Table of mean nearest-neighbour distance, formation energy and density for crystals that contain indium

We use VASP to calculate, with PBEsol, the mean nearest-neighbour distance, formation energy and density of 12 crystals that contain indium. The table collects the results.

```
crystal	mean nearest-neighbour distance (Å)	formation energy (eV/atom)	density (g/cm³)
LiInSe (C2/m)	2.5356	-0.4978	4.29
Na5In3O4 (I4/mmm)	2.2573	-0.9402	4.29
Ga3InP4 (Amm2)	2.3765	-0.3276	4.35
AlIn5P6 (Pmm2)	2.4828	-0.2579	4.45
Al2In2Sb3As (Amm2)	2.6294	-0.1135	4.98
Al3InN4 (P4/mmm)	2.0029	-0.8419	5.46
GaIn6SbAs6 (R3m)	2.6113	-0.1881	5.58
GaIn4Sb3As2 (Cm)	2.6261	-0.1193	5.64
Ga4In4BiSb3As4 (R3m)	2.5537	-0.1283	5.81
ScGaIn2N4 (I-4)	2.0277	-0.5660	5.91
Ba2In2O5 (Pmm2)	2.1985	-2.1138	6.51
InPd2Sn (P4/mmm)	2.8378	-0.4695	10.54
```

The mean nearest-neighbour distance is largest for InPd2Sn and smallest for Al3InN4: 2.8378 Å against 2.0029 Å. Where the formation energy is higher, the mean nearest-neighbour distance tends to be larger too. The tendency fails for Ga4In4BiSb3As4 against InPd2Sn: the formation energy of Ga4In4BiSb3As4 is higher (−0.1283 eV/atom versus −0.4695 eV/atom), and still its mean nearest-neighbour distance is smaller (2.5537 Å versus 2.8378 Å). We cannot tell from such calculations whether every crystal here can be made. A few of them exist only on paper.